**Films that contain antimony: computed ionisation energy and minimum direct gap**

The ionisation energy and minimum direct gap given below were computed for 8 films that contain antimony at the optB88-vdW level, with CP2K 2026.2 used for all runs. Geometries were taken from a previous relaxation with PBEsol.

\begin{tabular}{lrrrr}
\hline
crystal & crystal structure & film & ionisation energy (eV) & minimum direct gap (eV) \\
\hline
In5SbP4(100) & I-4m2 & 4.3 Å & 4.808 & 1.0 \\
GaBSb2(11-20) & P3m1 & 7.9 Å & 4.742 & 0.8 \\
AlInSbAs(11-20) & R3m & 4.3 Å & 5.325 & 1.6 \\
Al2SbAs(11-20) & R3m & 8.4 Å & 5.312 & 1.4 \\
SrHfBiSb(11-20) & R3m & 4.3 Å & 4.330 & 0.8 \\
Ga3SbAs2(100) & Imm2 & 8.2 Å & 4.815 & 1.0 \\
LuNiSb(110) & half-Heusler & 4.4 Å & 3.586 & 0.1 \\
Ge2Sb2Te5(010) & Cm & 6.0 Å & 4.422 & 0.6 \\
\hline
\end{tabular}

- Of all entries, AlInSbAs(11-20) has the highest ionisation energy, at 5.325 eV, while LuNiSb(110) has the lowest ionisation energy, at 3.586 eV.
- Minimum direct gap and ionisation energy follow each other loosely: the crystals with a larger minimum direct gap are mostly those with a higher ionisation energy.
- Exceptions exist, such as SrHfBiSb(11-20) compared with Ge2Sb2Te5(010). The minimum direct gap of SrHfBiSb(11-20) (0.8 eV) is larger than that of Ge2Sb2Te5(010) (0.6 eV), but its ionisation energy (4.330 eV) is lower than 4.422 eV.
- The 3 crystals that contain arsenic have a mean ionisation energy of 5.151 eV. For the remaining crystals it is 4.378 eV.